The table below lists the ionisation energy, minimum direct gap and electron affinity of 10 films that contain zinc, all calculated with r2SCAN in VASP.

| crystal | crystal structure | film | ionisation energy (eV) | minimum direct gap (eV) | electron affinity (eV) |
|---|---|---|---|---|---|
| ZnSnO3(0001) | R-3 | 9.4 Å | 7.06 | 2.731 | 4.328 |
| MgZn2CdS4(010) | Cm | 7.8 Å | 6.49 | 3.034 | 3.452 |
| ZnBeCdSe3(11-20) | P3m1 | 4.0 Å | 6.28 | 2.959 | 3.323 |
| ZnSiP2(110) | I-42d | 3.8 Å | 6.05 | 1.744 | 4.317 |
| ZnHgSe2(11-20) | P3m1 | 6.2 Å | 5.94 | 1.820 | 4.123 |
| Zn2TeSe(11-20) | R3m | 8.3 Å | 5.69 | 2.214 | 3.473 |
| Zn3TeSeS(100) | Imm2 | 4.0 Å | 5.45 | 2.365 | 3.089 |
| Zn5HgTe6(010) | Cm | 19.5 Å | 5.28 | 1.545 | 3.740 |
| ZnS(10-10) | P6_3mc | 4.4 Å | 5.13 | 1.130 | 3.996 |
| LuZnCuAs2(11-20) | P3m1 | 6.0 Å | 4.37 | 0.599 | 3.912 |

The minimum direct gap and the ionisation energy mostly rise together here, with a few crystals out of step. For Zn3TeSeS(100) and ZnSiP2(110) the rule breaks down. The minimum direct gap is 2.365 eV for Zn3TeSeS(100) and 1.744 eV for ZnSiP2(110), while the ionisation energy is 5.45 eV for Zn3TeSeS(100) and 6.05 eV for ZnSiP2(110), so the ionisation energy of Zn3TeSeS(100) is lower. The highest ionisation energy belongs to ZnSnO3(0001), with 7.06 eV, and the lowest ionisation energy to LuZnCuAs2(11-20), with 4.37 eV.